**Debye temperature and maximum zone-centre phonon frequency without LO shift of crystals that contain silver**

Using EAM in LAMMPS, we calculated the Debye temperature and maximum zone-centre phonon frequency without LO shift of 13 crystals that contain silver, and the results are listed below.

| crystal | structure | elastic Debye temperature (K) | max. phonon at Γ, no LO shift (cm⁻¹) |
|---|---|---|---|
| Co3Ni2Ag | P-3m1 | 330.26 | 302 |
| Al5Ag2 | R-3m | 310.77 | 296 |
| Co2Ni2Ag | R-3m | 348.70 | 295 |
| AlAgPt2W12 | P2/m | 359.90 | 288 |
| Al6Ag | R-3 | 342.84 | 270 |
| CoCu2Ag | Cmmm | 261.77 | 255 |
| CuAg | P3m1 | 297.99 | 243 |
| CoCuAg2 | P2/m | 289.29 | 232 |
| CuAg | P2_1/m | 257.13 | 230 |
| Ag3W5 | C2/m | 311.26 | 214 |
| AgW2 | Fmmm | 299.07 | 200 |
| NiAg3 | Pmm2 | 251.86 | 191 |
| AgPt | R-3m | 247.78 | 186 |

Crystals with a higher maximum zone-centre phonon frequency without LO shift tend to have a higher Debye temperature as well, though there are exceptions. Exceptions exist. For CoCu2Ag, the maximum zone-centre phonon frequency without LO shift is 255 cm⁻¹ and the Debye temperature 261.77 K, for Ag3W5 they are 214 cm⁻¹ and 311.26 K, so the maximum zone-centre phonon frequency without LO shift of CoCu2Ag is higher while its Debye temperature is lower. Likewise, the maximum zone-centre phonon frequency without LO shift of Co3Ni2Ag (302 cm⁻¹) is higher than that of AlAgPt2W12 (288 cm⁻¹), yet the Debye temperature of Co3Ni2Ag is lower, at 330.26 K against 359.90 K. Of the crystals listed, 3 contain aluminium. Their mean maximum zone-centre phonon frequency without LO shift is 285 cm⁻¹, while the others have a mean of 235 cm⁻¹.